Calculated elastic constant C12, minimum optical phonon frequency and volume per atom of crystals that contain oxygen

For 18 crystals that contain oxygen, the elastic constant C12, minimum optical phonon frequency and volume per atom were calculated with PET-OMat-S, using UPET. The results are gathered in the table below.

| crystal | structure | C12 (GPa) | min. optical phonon at Γ (cm⁻¹) | volume per atom (Å³) |
|---|---|---|---|---|
| Al2SnPbO6 | P4/mmm | 166.9 | -189.5 | 10.78 |
| W2MoO9 | P-3m1 | 92.9 | -145.2 | 14.19 |
| SrTaSeO2 | P4/mmm | 113.5 | -115.9 | 17.61 |
| BaMoP2O8 | P-3m1 | 76.4 | -47.6 | 15.22 |
| CaZn3Cd2O6 | P3m1 | 75.1 | 17.4 | 14.80 |
| FeCuSeO | P3m1 | 125.4 | 46.9 | 16.65 |
| NdNiO3 | cubic perovskite | 84.8 | 46.9 | 11.15 |
| HfO2 | P4_2/nmc | 224.5 | 54.3 | 11.25 |
| LiFeC2O6 | R32 | 47.1 | 64.3 | 10.09 |
| VPO4 | I-4 | -6.0 | 106.4 | 17.99 |
| Li2TaAsO6 | R-3 | 52.6 | 109.0 | 9.89 |
| HfCoO3 | R-3 | 152.0 | 111.0 | 11.72 |
| ScAl2FeO6 | P-3m1 | 144.2 | 120.3 | 10.34 |
| TiTaMn2O6 | R3 | 128.3 | 132.2 | 11.79 |
| TiMn2MoO6 | R3 | 149.9 | 143.7 | 11.76 |
| YV3O6 | R3 | 168.8 | 159.5 | 11.54 |
| LiSnBO4 | I-4 | 44.9 | 187.3 | 11.52 |
| ReO3 | ReO3 type | 55.0 | 349.9 | 13.62 |

No clear connection between the volume per atom and the elastic constant C12 can be seen among the crystals listed. Of all the crystals listed, HfO2 has the highest elastic constant C12, at 224.5 GPa. The lowest elastic constant C12 belongs to VPO4, at -6.0 GPa. In the table of phonon frequencies, a negative value stands for an imaginary frequency. An imaginary frequency means that the structure is not stable in this form.